**Computed volume per atom, elastic constant C13 and formation energy of crystals that contain rhodium**

The values below were calculated, not measured. They cover volume per atom, elastic constant C13 and formation energy for 7 crystals that contain rhodium and were obtained with PET-OMat-S in UPET.

| crystal | volume per atom (Å³) | C13 (GPa) | formation energy (eV/atom) |
|---|---|---|---|
| In2Rh (P4/mmm) | 21.77 | 66.90 | -0.310 |
| TiRh2W (P4/mmm) | 14.91 | 164.58 | -0.405 |
| NbAlRhRu (P4mm) | 14.88 | 180.79 | -0.608 |
| AlRhRuW (P4mm) | 14.26 | 187.30 | -0.476 |
| Al5Co3Rh2 (P-6m2) | 14.07 | 64.51 | 0.012 |
| Al5CoRh4 (P4/m) | 13.15 | 136.56 | -0.980 |
| Fe4Rh (R-3m) | 11.68 | 50.70 | 0.103 |

The highest elastic constant C13 was found for AlRhRuW, at 187.30 GPa. The lowest elastic constant C13 was that of Fe4Rh, at 50.70 GPa. On the whole, a higher elastic constant C13 went with a lower formation energy in this table. Against this tendency, AlRhRuW had a higher elastic constant C13 than Al5CoRh4 (187.30 GPa and 136.56 GPa) but a higher formation energy (-0.476 eV/atom and -0.980 eV/atom).